For 11 crystals of space group P3m1 we ran vdW-DF-cx calculations in SIESTA. The table shows the resulting minimum direct gaps. The crystal structures had been relaxed with rev-vdW-DF2 before these calculations. The mean atomic mass column is not computed by the method. It is fixed by the formula of each crystal.

```
crystal     mean atomic mass (u)  minimum direct gap (eV)
AlBN2                         16                      2.8
ScBN2                         21                      2.3
Al3InB2N6                     25                      1.1
Zr2SeS3                       60                      1.0
Sn2SeS3                       69                      1.1
ScGe2SbSe5                    79                      0.7
ScGe2SbTe5                   106                      0.4
GaInTe2                      110                      0.1
WMoTe2Se2                    115                      1.1
WMoTe3Se                     124                      0.7
W2Mo2Te7Se                   128                      0.7
```

Crystals with a larger minimum direct gap tend to have a lower mean atomic mass, though not in every case. An example that breaks the pattern: WMoTe2Se2 (minimum direct gap 1.1 eV, mean atomic mass 115 u) and ScGe2SbSe5 (minimum direct gap 0.7 eV, mean atomic mass 79 u). Although the minimum direct gap of WMoTe2Se2 is larger, its mean atomic mass is higher. Among these crystals, AlBN2 has the largest minimum direct gap (2.8 eV) and GaInTe2 the smallest (0.1 eV).